### Table of band gap, maximum zone-centre phonon frequency without LO shift and volume per atom: crystals of four elements

Below are band gap, maximum zone-centre phonon frequency without LO shift and volume per atom of 8 crystals of four elements, all computed with PBEsol+D3(BJ) in SIESTA 5.4.2.

| crystal | structure | band gap (eV) | max. phonon at Γ, no LO shift (cm⁻¹) | volume per atom (Å³) |
|---|---|---|---|---|
| GaInSbAs | Pmm2 | 0.0 | 235 | 28.1 |
| GaCuTeS | R3m | 0.1 | 395 | 21.9 |
| AlInSbP | Pmm2 | 0.4 | 395 | 26.5 |
| AlGa2SbAs2 | I-4m2 | 0.4 | 367 | 24.4 |
| BaAlSiH | P3m1 | 0.5 | 1254 | 19.6 |
| BaBiS2F | P4/nmm | 0.7 | 370 | 23.6 |
| Li2CdSnS4 | I-42m | 1.9 | 450 | 21.4 |
| LiBiBr2Cl2 | Cmmm | 2.5 | 275 | 27.5 |

A larger volume per atom tends to go with a lower maximum zone-centre phonon frequency without LO shift. Compare AlInSbP with BaBiS2F. With 26.5 Å³, AlInSbP has the larger volume per atom (against 23.6 Å³), yet its maximum zone-centre phonon frequency without LO shift of 395 cm⁻¹ is higher than the 370 cm⁻¹ of BaBiS2F. Mean maximum zone-centre phonon frequency without LO shift: 672 cm⁻¹ for the 3 crystals that contain aluminium, 345 cm⁻¹ for the rest.